Results for density and volume per atom of crystals that contain indium

The table lists the density and volume per atom of 13 crystals that contain indium, as calculated with PET-MAD-S 1.6 in UPET. It should be kept in mind that the mean atomic mass is given by the formula alone.

```
crystal,mean atomic mass (u),density (g/cm³),volume per atom (Å³)
GaIn3BiP3 (Pmm2),89.51,5.562,26.7
GaInAsN (R3m),68.37,5.970,19.0
Al5InSb5As (Pm),77.79,4.413,29.3
YSc4In3N8 (Pm),45.33,6.177,12.2
Li6AlIn5 (P3m1),53.56,4.622,19.2
In3NiAg (P3m1),102.20,8.562,19.8
AlInO3 (R3c),37.96,6.187,10.2
AlIn2AsN4 (Pm),48.45,5.753,14.0
ScInO3 (R3c),41.55,5.646,12.2
Al3Ga2In3P8 (Cm),50.79,3.787,22.3
In4As3N (P-43m),87.26,5.895,24.6
TaIn (CsCl type),147.88,12.699,19.3
AlInAs2 (Ima2),72.91,4.740,25.5
```

Where the volume per atom is larger, the mean atomic mass is mostly higher too. Against the trend, a larger volume per atom is found for Al5InSb5As than for TaIn (29.3 Å³ and 19.3 Å³), whereas the mean atomic mass of Al5InSb5As is lower: 77.79 u, compared with 147.88 u.

AlInAs2 and In3NiAg also depart from the tendency. Although a larger volume per atom is obtained for AlInAs2 (25.5 Å³, compared with 19.8 Å³ for In3NiAg), its mean atomic mass of 72.91 u is lower than the 102.20 u found for In3NiAg. Although GaInAsN and TaIn have almost equal volumes per atom (19.0 Å³ and 19.3 Å³), their mean atomic masses are clearly different, at 68.37 u and 147.88 u. For Al5InSb5As a volume per atom of 29.3 Å³ was obtained, the largest in the set, and for AlInO3 one of 10.2 Å³, the smallest.